The table below lists the maximum gap near the Fermi level, maximum atomic spin moment and change in volume per atom of 6 point defects in crystals that contain sulfur, which we calculate with PBE in GPAW.

| crystal | crystal structure | defect | max. gap near the Fermi level (eV) | max. spin moment of an atom (μB) | change in volume (%) |
|---|---|---|---|---|---|
| LiInS2 | I-42d | 25% Sb | 0.77 | 0.3 | 9.0 |
| NaS2 | I-42d | As-doped, cell of 24 atoms | 0.90 | 0.3 | 2.0 |
| Ge2Se3S | C2 | Br-doped, +2% biaxial strain in the (100) plane, cell of 36 atoms | 0.94 | 0.1 | 1.8 |
| Li2S | Immm | P-doped, +3.6% biaxial strain in the (110) plane, cell of 24 atoms | 2.19 | 0.2 | 0.0 |
| Y3BePS4 | P-43m | C-doped, cell of 36 atoms | 1.28 | 0.2 | -1.4 |
| GaInS3 | R3c | Zn-doped, cell of 30 atoms | 0.21 | 0.1 | -1.4 |

As a rule, where the change in volume per atom is larger, the maximum atomic spin moment is larger too. The tendency does not hold for Br-doped Ge2Se3S and C-doped Y3BePS4. With 1.8 % against -1.4 %, Br-doped Ge2Se3S has the larger change in volume per atom, yet its maximum atomic spin moment (0.1 μB) is smaller than that of C-doped Y3BePS4 (0.2 μB).